# Outward shift of the neighbours, maximum gap near the Fermi level, defect formation energy and maximum shift of a host atom of point defects in crystals that contain boron

The table below lists the outward shift of the neighbours, maximum gap near the Fermi level, defect formation energy and maximum shift of a host atom of 6 point defects in crystals that contain boron, as calculated with PBEsol in Quantum ESPRESSO.

```
crystal	crystal structure	defect	mean outward shift of neighbours (Å)	max. gap near the Fermi level (eV)	defect formation energy (eV)	max. shift of a host atom (Å)
B2PN	R3m	N-on-P antisite, cell of 52 atoms	-0.25	0.422	-2.162	0.261
GaBP2	P3m1	B-on-Ga antisite, cell of 36 atoms	-0.25	0.454	-0.382	0.267
AlBN2	P3m1	B-on-Al antisite (site 2 of 2), −2% biaxial strain in the (0001) plane, cell of 32 atoms	-0.19	3.472	-0.302	0.261
Al3B5N8	Cm	B-on-Al antisite (site 2 of 3), cell of 32 atoms	-0.15	2.672	-0.268	0.173
BN	–	N vacancy, sheet, cell of 31 atoms	-0.06	2.931	8.322	0.059
B3PN2	Cm	B vacancy (site 1 of 6), cell of 35 atoms	0.13	0.217	-0.514	0.268
```

A larger maximum gap near the Fermi level tends to go with a higher defect formation energy in this table. An exception is found in the N-on-P antisite in B2PN and the B vacancy in B3PN2: the N-on-P antisite in B2PN has the larger maximum gap near the Fermi level of the two (0.422 eV against 0.217 eV), yet its defect formation energy is lower than that of the B vacancy in B3PN2 (-2.162 eV against -0.514 eV). Of the crystals listed, the B-on-Al antisite in AlBN2 has the largest maximum gap near the Fermi level, at 3.472 eV, and the B vacancy in B3PN2 the smallest, at 0.217 eV. Averaged over the 3 crystals that contain phosphorus, the maximum gap near the Fermi level is 0.364 eV, and averaged over the others, 3.025 eV. The energies listed apply to neutral defects, where atoms are exchanged with the pure elements.